A table of energy above the bulk and work function for sheets that contain copper

We begin with a table of 8 sheets that contain copper and their energy above the bulk and work function. The values come from calculations with PBE+D3(BJ), carried out in Quantum ESPRESSO.

```
crystal,form,energy above the bulk (J/m²),work function (eV)
Mg3CuCl8,single layer,0.206,6.783
CuCl2,3 layers,0.227,6.476
Sr2CuI2O2,3 layers,0.349,5.920
Ca2CuBr2O2,2 layers,0.354,5.471
CuSe,2 layers,0.818,5.454
CuSnO2,single layer,0.358,5.021
GaCuI4,single layer,0.270,4.951
CuTe,3 layers,0.701,4.411
```

The work function and the energy above the bulk tend to move in opposite directions: where the work function is larger, the energy above the bulk is mostly lower. An exception is Ca2CuBr2O2. Its work function (5.471 eV) is larger than that of GaCuI4 (4.951 eV), while its energy above the bulk (0.354 J/m²) is higher than that of GaCuI4 (0.270 J/m²). Ca2CuBr2O2 and CuSe have nearly the same work function (5.471 eV and 5.454 eV), but clearly different energies above the bulk: 0.354 J/m² and 0.818 J/m².